# Crystals of space group Pmmm: formation energy and volume per atom

For 15 crystals of space group Pmmm, we calculated formation energy and volume per atom with MACE-MPA-0, using MACE. The results are given in the following table. Note on the table: the mean atomic mass follows from the formula and is not an output of the calculations.

```
crystal        formation energy (eV/atom)  mean atomic mass (u)  volume per atom (Å³)
Ti3TaO8                             -3.11                 37.71                 11.10
Mg3ZnO4                             -2.49                 25.29                  9.78
Zr4CN3                              -1.58                 52.37                 12.39
TiNbMo2N4                           -0.76                 48.59                 10.32
ScZrGa2                             -0.56                 68.91                 18.82
Hf2SiGe                             -0.45                114.42                 18.45
Ti4Al3Ga                            -0.43                 42.77                 16.00
TiTaAl2                             -0.34                 70.70                 16.30
Mn2PdPt                             -0.32                102.84                 15.14
Ni5Cu4Pd3Sn4                        -0.18                 83.86                 14.31
FeNi2Pt3                            -0.15                126.41                 13.62
Fe2CoNi2Pd2Pt                       -0.08                 86.99                 13.13
Co3Pt3Mo2                           -0.06                119.24                 13.76
TiCoCu2                              0.00                 58.47                 12.76
Co3Pd3Mo2                            0.13                 85.99                 13.51
```

At the upper end of the formation energy column stands Co3Pd3Mo2 with 0.13 eV/atom. At the lower end stands Ti3TaO8 with -3.11 eV/atom. The formation energy and the mean atomic mass tend to rise together: a higher formation energy usually comes with a higher mean atomic mass. Against this trend, TiCoCu2 has a higher formation energy than Hf2SiGe (0.00 eV/atom versus -0.45 eV/atom), and still the mean atomic mass of TiCoCu2 is lower: 58.47 u against 114.42 u.